The 13 crystals that contain tin in the table come with their Fermi velocities. These are PBEsol results from FLEUR. We did not relax the structures again here. They had already been relaxed with r2SCAN. The column for mean atomic mass comes from the formula alone.

| crystal | mean atomic mass (u) | mean Fermi velocity (×10⁵ m/s) |
|---|---|---|
| TiFe2Sn (Heusler) | 69.6 | 1.53 |
| SiSn (NiAs type) | 73.4 | 10.51 |
| Ni3Sn (Cu3Au type) | 73.7 | 1.46 |
| Li2AuSn (F-43m) | 82.4 | 10.52 |
| LiAg2Sn (Heusler) | 85.3 | 11.88 |
| GeSn (P-3m1) | 95.7 | 4.39 |
| MnAg2Sn (Heusler) | 97.3 | 7.07 |
| Zr3Sn (I4/mmm) | 98.1 | 3.15 |
| Ag3Sn (Imm2) | 110.6 | 10.22 |
| YSn3 (Cu3Au type) | 111.3 | 6.98 |
| InAg2Sn (Cmmm) | 112.3 | 11.27 |
| HgSnTeS (P4/mmm) | 119.7 | 7.42 |
| MnAu2Sn (Heusler) | 141.9 | 8.39 |

LiAg2Sn has the highest Fermi velocity here (11.88 ×10⁵ m/s). Ni3Sn has the lowest (1.46 ×10⁵ m/s). In these crystals, mean atomic mass and Fermi velocity do not appear to be related in any clear way. Among the entries, 4 contain silver. Their Fermi velocity averages 10.11 ×10⁵ m/s, while the other crystals average 6.04 ×10⁵ m/s. YSn3 and InAg2Sn have nearly the same mean atomic mass, 111.3 u and 112.3 u. Their Fermi velocity differs clearly: 6.98 ×10⁵ m/s against 11.27 ×10⁵ m/s.